# Table of point defects in crystals that contain silver with density of states near the Fermi level and change in volume per atom

This table covers 7 point defects in crystals that contain silver. For each crystal it gives the density of states near the Fermi level and change in volume per atom. The values come from calculations with PBEsol in VASP.

<table>
<tr><th>crystal</th><th>crystal structure</th><th>defect</th><th>DOS within 0.4 eV of the Fermi level (states/eV per atom)</th><th>change in volume (%)</th></tr>
<tr><td>Li2AgP</td><td>P6_3/mmc</td><td>Mn-doped, cell of 24 atoms</td><td>0.2</td><td>-1.424</td></tr>
<tr><td>CdAg</td><td>CsCl type</td><td>25% Li</td><td>0.3</td><td>-1.226</td></tr>
<tr><td>Mg2Ag5</td><td>Immm</td><td>10% Au</td><td>0.3</td><td>-0.840</td></tr>
<tr><td>In4CuAg</td><td>I422</td><td>Pt-doped, cell of 24 atoms</td><td>0.4</td><td>-1.222</td></tr>
<tr><td>CuAgPt</td><td>P3m1</td><td>25% Au</td><td>0.4</td><td>1.546</td></tr>
<tr><td>TiAg</td><td>P4/nmm</td><td>Li-doped, cell of 32 atoms</td><td>0.6</td><td>-0.313</td></tr>
<tr><td>Ti2Ag</td><td>I4/mmm</td><td>In-doped, cell of 27 atoms</td><td>0.8</td><td>0.919</td></tr>
</table>

- The change in volume per atom ranges from -1.424 % for Mn-doped Li2AgP to 1.546 % for CuAgPt with 25% Au.
- Crystals with a higher density of states near the Fermi level mostly have a larger change in volume per atom as well.
- Not every pair follows the trend. For Li-doped TiAg, the density of states near the Fermi level is 0.6 states/eV per atom and the change in volume per atom is -0.313 %. For CuAgPt with 25% Au, they are 0.4 states/eV per atom and 1.546 %. So Li-doped TiAg has the higher density of states near the Fermi level but the smaller change in volume per atom.